Calculated change in volume per atom and distance to the site's neighbours of point defects in crystals that contain silicon

Calculations with PET-OMat-S in UPET 0.3.1 give the change in volume per atom and distance to the site's neighbours of the 13 point defects in crystals that contain silicon listed below.

| crystal | crystal structure | defect | change in volume (%) | mean distance to neighbours (Å) |
|---|---|---|---|---|
| Si3Ge5Sn2 | C2 | 10% C | -6.3 | 2.13 |
| Si3Ge | Fmm2 | 8.33% P | -0.6 | 2.39 |
| Zr2SiGeO8 | I-4 | Hf-doped, cell of 24 atoms | -0.5 | 2.20 |
| Si3Ge7 | R3m | P-doped, cell of 30 atoms | -0.2 | 2.42 |
| Si3Ge3N8 | P-6 | 16.7% Al | 0.2 | 1.85 |
| SiO2 | P3_221 | N-doped, cell of 27 atoms | 0.3 | 1.70 |
| WSiGe | Cm | As-doped, cell of 36 atoms | 0.7 | 2.72 |
| SiGe5 | P3m1 | Al-doped, cell of 24 atoms | 0.9 | 2.48 |
| SiC | P3m1 | B-doped, cell of 40 atoms | 1.2 | 1.94 |
| Si | diamond | 3.12% Sb | 1.7 | 2.58 |
| PdPtSi2 | Pmc2_1 | 12.5% Sn, +2.4% biaxial strain in the (010) plane | 2.8 | 2.77 |
| Si3N4 | P6_3/m | 8.33% Pb | 5.4 | 2.06 |
| Al2SiO5 | Pnma | Cd-doped, cell of 32 atoms | 6.4 | 2.21 |

Cd-doped Al2SiO5 has the largest change in volume per atom in the table, 6.4 %, and Si3Ge5Sn2 with 10% C has the smallest, at -6.3 %. In this table, the change in volume per atom and the distance to the site's neighbours show no clear relation. For the change in volume per atom, the mean is -0.8 % over the 7 crystals that contain germanium and 3.0 % over all others.